### Volume per atom and density in crystals of space group I4/mmm

Here we collect the volume per atom and density of 9 crystals of space group I4/mmm. The values come from calculations with RPBE, run in SIESTA. The column for mean atomic mass does not come from the calculations. It is taken from the formula.

```
crystal       volume per atom (Å³)  density (g/cm³)  mean atomic mass (u)
Pt2BC2                      10.852            13.01                  85.0
YNi2B2C                     11.158             5.95                  40.0
Sr3Mo2O7                    14.087             5.57                  47.2
V2O5                        15.822             2.73                  26.0
TiAl3                       16.110             3.32                  32.2
Sr2Ti2Sb2OF2                20.937             5.01                  63.2
LaAl4                       21.572             3.80                  49.4
BaAl4                       24.016             3.39                  49.1
Nb2Se5                      41.873             3.29                  83.0
```

The volume per atom ranges from 10.852 Å³ for Pt2BC2 to 41.873 Å³ for Nb2Se5. The volume per atom tends to fall as the density rises. When the density is higher, the volume per atom is mostly smaller. LaAl4 and V2O5 break the pattern. The density is 3.80 g/cm³ for LaAl4 and 2.73 g/cm³ for V2O5. The volume per atom is 21.572 Å³ for LaAl4 and 15.822 Å³ for V2O5, so that of LaAl4 is larger. LaAl4 is denser than V2O5, although its volume per atom is larger. The reason is that its atoms are heavier on average: 49.4 u against 26.0 u. TiAl3 and Nb2Se5 have nearly the same density, 3.32 g/cm³ and 3.29 g/cm³. Their volume per atom differs clearly: 16.110 Å³ against 41.873 Å³.